**Values of outward shift of the neighbours, defect formation energy, gap between filled and empty levels and maximum shift of a host atom for oxygen vacancies**

For 13 oxygen vacancies, the table gives the outward shift of the neighbours, defect formation energy, gap between filled and empty levels and maximum shift of a host atom as calculated with r2SCAN+D3(BJ)-ATM in the unnamed plane-wave code.

```
crystal      crystal structure                                               defect  mean outward shift of neighbours (Å)  defect formation energy (eV)  gap between filled and empty levels (eV)  max. shift of a host atom (Å)
LiRuBi2O6               P2_1/c            O vacancy (4-fold site), cell of 39 atoms                                   0.1                         3.196                                     0.000                            0.3
BaO                  NiAs type                          O vacancy, cell of 35 atoms                                   0.1                         0.640                                     0.431                            0.1
Zn2CdO3                 P6_3mc  O vacancy (next to 3 Cd and 1 Zn), cell of 47 atoms                                  -0.2                         2.303                                     0.564                            0.3
Mg2BiSb3O12               Cmm2            O vacancy (site 2 of 6), cell of 35 atoms                                   0.0                         4.080                                     0.597                            0.3
ScAlIn2O6                P-6m2           O vacancy (next to 3 Al), cell of 39 atoms                                   0.0                         6.629                                     0.810                            0.0
ZrO2                    P2_1/c            O vacancy (4-fold site), cell of 23 atoms                                   0.0                         6.573                                     1.340                            0.1
Ba3Ti2SnO9                Cmm2  O vacancy (next to 1 Sn and 1 Ti), cell of 29 atoms                                   0.0                         4.576                                     1.881                            0.2
Mg2ZnCdO4                 Pmm2            O vacancy (site 1 of 4), cell of 31 atoms                                   0.0                         5.174                                     2.029                            0.3
AlInO3                     R3c                          O vacancy, cell of 39 atoms                                   0.0                         5.351                                     2.105                            0.4
ScAl3O6                     R3            O vacancy (site 2 of 2), cell of 39 atoms                                   0.0                         7.266                                     2.329                            0.1
Mg5Zn2O7                  C2/m  O vacancy (next to 5 Mg and 1 Zn), cell of 55 atoms                                   0.0                         6.618                                     2.762                            0.5
Sc2GaInO6                   Cm           O vacancy (next to 2 Ga), cell of 29 atoms                                  -0.3                         5.376                                     2.985                            0.4
Al3GaO6                     Cm            O vacancy (site 2 of 6), cell of 39 atoms                                  -0.1                         6.870                                     3.606                            0.1
```

No crystal in the table exceeds the defect formation energy of the O vacancy in ScAl3O6 (7.266 eV), and none falls below that of the O vacancy in BaO (0.640 eV). A higher defect formation energy mostly goes with a larger gap between filled and empty levels. The tendency does not hold for the O vacancy in ScAlIn2O6 and the O vacancy in AlInO3: the defect formation energy of the O vacancy in ScAlIn2O6 is higher (6.629 eV against 5.351 eV), but its gap between filled and empty levels, 0.810 eV, is smaller than that of the O vacancy in AlInO3, 2.105 eV. The defect formation energy hardly separates the O vacancy in ScAlIn2O6 from the O vacancy in Mg5Zn2O7, at 6.629 eV and 6.618 eV, while the gap between filled and empty levels does, at 0.810 eV and 2.762 eV. The 4 crystals that contain aluminium have a mean defect formation energy of 6.529 eV, the others one of 4.282 eV. All defects are taken as neutral, with energies for atoms exchanged with the pure elements.